### Density and volume per atom for crystals with the fluorite structure that contain bromine

The table lists density and volume per atom for 6 crystals with the fluorite structure that contain bromine, calculated with PBE in VASP. Unlike the other columns, mean atomic mass is taken from the formula rather than calculated.

```
crystal  density (g/cm³)  mean atomic mass (u)  volume per atom (Å³)
ReBr2               9.17                   115                  20.9
PtBr2               8.03                   118                  24.5
HfBr2               7.70                   113                  24.3
MnBr2               4.56                    72                  26.1
CsBr2               3.15                    98                  51.5
RbBr2               3.12                    82                  43.6
```

- Volume per atom ranges from 20.9 Å³ for ReBr2 to 51.5 Å³ for CsBr2.
- As density rises, volume per atom mostly falls.
- Compare PtBr2 with HfBr2. With 8.03 g/cm³, PtBr2 has the higher density (against 7.70 g/cm³), yet its volume per atom of 24.5 Å³ is larger than the 24.3 Å³ of HfBr2.
- The mean atomic mass explains it. PtBr2 averages 118 u per atom against 113 u for HfBr2, enough to make it the denser of the two although its volume per atom is larger.

Calculated with PBE, volumes are usually a little larger than measured. Densities are correspondingly a little too low.